Table contents: longitudinal speed of sound and Poisson's ratio of 11 crystals of space group Pmc2_1, from SevenNet-l3i5 calculations performed with SevenNet 0.13.0. The mean atomic masses listed are formula-based values, not calculation results.

| crystal | longitudinal speed of sound (km/s) | mean atomic mass (u) | Poisson's ratio |
|---|---|---|---|
| Mg3NiSi2O8 | 7.79 | 22.55 | 0.253 |
| Mg3ZnSi2O8 | 7.38 | 23.03 | 0.298 |
| Zr2S3O | 6.02 | 49.10 | 0.308 |
| YGaN2 | 5.80 | 46.66 | 0.387 |
| PdRuSi2 | 5.74 | 65.91 | 0.358 |
| Ni2SiGe | 5.70 | 54.53 | 0.363 |
| CoPdSi2 | 5.59 | 55.38 | 0.379 |
| Ni3IrSi4 | 5.56 | 60.08 | 0.369 |
| NbIr2MoSi2 | 5.10 | 104.91 | 0.368 |
| Ru2SiP | 5.08 | 65.30 | 0.280 |
| GaAlSb2 | 3.64 | 85.06 | 0.304 |

YGaN2 has the highest Poisson's ratio in the table (0.387), and Mg3NiSi2O8 has the lowest Poisson's ratio (0.253). Within this table, Poisson's ratio does not follow longitudinal speed of sound in any evident way. Despite similar longitudinal speed of sound (5.10 km/s for NbIr2MoSi2, 5.08 km/s for Ru2SiP), the Poisson's ratio differs markedly: 0.368 against 0.280.